Calculated Fermi velocity and mean nearest-neighbour distance (method PBE, code CP2K 2026.2) are tabulated for 17 crystals of three elements.

| crystal | mean Fermi velocity (×10⁵ m/s) | mean nearest-neighbour distance (Å) |
|---|---|---|
| W2SiB (P-6m2) | 3.6 | 2.3428 |
| In2NiSn (Heusler) | 5.7 | 3.0781 |
| Al2CoRu (Heusler) | 4.7 | 2.5442 |
| NbRu2Mo (P4mm) | 2.8 | 2.6039 |
| Al2CuPt (P2/m) | 7.3 | 2.6263 |
| ZrTaC2 (Pmmm) | 6.3 | 2.2600 |
| NiIrSi (half-Heusler) | 3.5 | 2.4058 |
| HfTaSi2 (Immm) | 6.5 | 2.6374 |
| TaCo2Ru (P4/mmm) | 3.2 | 2.6358 |
| LiWO2 (R-3m) | 7.0 | 2.0924 |
| NiWMo2 (Cmm2) | 4.5 | 2.5869 |
| ZrZn2Ga (P4/mmm) | 6.2 | 2.8427 |
| CrWB2 (Amm2) | 4.1 | 2.0323 |
| CoNiTe2 (P-3m1) | 3.2 | 2.6523 |
| TiTaRe2 (Pmmm) | 5.9 | 2.7038 |
| HfVB2 (P4/mmm) | 6.0 | 2.2808 |
| TaWN2 (P3m1) | 2.7 | 1.9675 |

Of all entries, the Fermi velocity is highest for Al2CuPt, at 7.3 ×10⁵ m/s, and lowest for TaWN2, at 2.7 ×10⁵ m/s. The Fermi velocity does not follow the mean nearest-neighbour distance in any clear way. For Al2CuPt and CoNiTe2 the mean nearest-neighbour distance nearly matches (2.6263 Å, 2.6523 Å), while the Fermi velocity clearly does not (7.3 ×10⁵ m/s, 3.2 ×10⁵ m/s). The mean Fermi velocity is 3.6 ×10⁵ m/s for the 3 crystals that contain ruthenium and 5.2 ×10⁵ m/s for all others.